Below are 7 single layers, each with its in-plane Young's modulus, mean nearest-neighbour distance and minimum direct gap as calculated with PBEsol+D3(BJ) in GPAW 26.7.0.

| crystal | in-plane Young's modulus (N/m) | mean nearest-neighbour distance (Å) | minimum direct gap (eV) |
|---|---|---|---|
| BSb | 90.8 | 2.13 | 0.317 |
| HgSnSe2 | 24.6 | 2.66 | 0.330 |
| P | 56.4 | 2.22 | 0.513 |
| In2TeSe | 48.7 | 2.71 | 1.158 |
| Ga2TeSe | 66.1 | 2.49 | 1.281 |
| Al2TeSe | 64.7 | 2.54 | 1.906 |
| BN | 277.7 | 1.44 | 4.651 |

Crystals with a larger mean nearest-neighbour distance mostly have a lower in-plane Young's modulus. In2TeSe and HgSnSe2 go against this. In2TeSe has the larger mean nearest-neighbour distance, 2.71 Å to 2.66 Å, while its in-plane Young's modulus of 48.7 N/m is higher than the 24.6 N/m of HgSnSe2. The in-plane Young's modulus ranges from 24.6 N/m for HgSnSe2 up to 277.7 N/m for BN. Split the table: 4 crystals contain selenium. Their mean in-plane Young's modulus is 51.0 N/m, against 141.6 N/m for the rest.